For 11 crystals that contain oxygen, band gaps were computed at the HSE06 level with VASP, as listed below. The crystal structures had been relaxed with r2SCAN before these calculations. Unlike the other columns, mean atomic mass follows directly from the formula.

```
crystal,structure,mean atomic mass (u),band gap (eV)
ScGaCu2O4,Imm2,38.22,2.8
NbCuO3,R-3c,40.89,1.4
Zr2HfSiO8,C2/m,43.08,4.1
HfSiO4,R-3m,45.10,3.2
PbTiO3,P2_1/m,60.61,4.1
V2WO8,Cmm2,37.61,2.2
ScGaIn2O6,Cm,44.03,3.6
NbPO5,C2/c,29.12,4.3
Ta2O5,Pbam,63.13,4.5
FePdO2,R-3m,48.57,0.0
HfTi3O8,R-3m,37.51,2.9
```

Sorting by mean atomic mass gives no recognizable pattern in band gap. The band gap ranges from 0.0 eV for FePdO2 to 4.5 eV for Ta2O5.